The formation energy, density, volume per atom and band gap of 6 crystals of space group R3 were calculated with PBE+D3(BJ) in VASP 6.6.1, and the results are collected in the following table. Band gaps calculated with PBE+D3(BJ) are usually smaller than measured ones.

```
crystal   formation energy (eV/atom)  density (g/cm³)  volume per atom (Å³)  band gap (eV)
InBP2                          0.242              4.0                19.607          0.000
InBN2                         −0.140              5.1                12.416          0.000
InBAs2                         0.387              5.2                21.968          0.000
Bi3SbI12                      −0.757              5.7                41.714          2.148
GaIn3Se6                      −0.455              6.0                24.658          0.000
InBSb2                         0.387              6.3                24.285          0.000
```

If we order the crystals by band gap, the formation energy mostly decreases along the list, so a larger band gap tends to come with a lower formation energy.